Table of calculated electron affinity and surface energy for films with (110) faces

The table below lists the electron affinity and surface energy of 7 films with (110) faces, calculated at the PBEsol level with VASP.

| crystal | crystal structure | film | electron affinity (eV) | surface energy (J/m²) |
|---|---|---|---|---|
| Pb2SeS(110) | P2/m | 11.0 Å | 4.151 | 0.467 |
| CaTe(110) | rock salt | 6.7 Å | 3.022 | 0.739 |
| CuI(110) | zinc blende | 8.4 Å | 2.997 | 0.162 |
| ZnS(110) | zinc blende | 13.3 Å | 3.696 | 0.526 |
| ZnSe(110) | zinc blende | 10.1 Å | 3.883 | 0.417 |
| LaTaN2O(110) | Fmmm | 11.2 Å | 3.637 | 1.284 |
| Cs2NaScI6(110) | Fm-3m | 16.8 Å | 3.601 | 0.121 |

The data do not reveal a clear dependence of the surface energy on the electron affinity. With electron affinities of 3.022 eV and 2.997 eV, CaTe(110) and CuI(110) are nearly alike in this respect, whereas their surface energies, 0.739 J/m² and 0.162 J/m², are clearly not.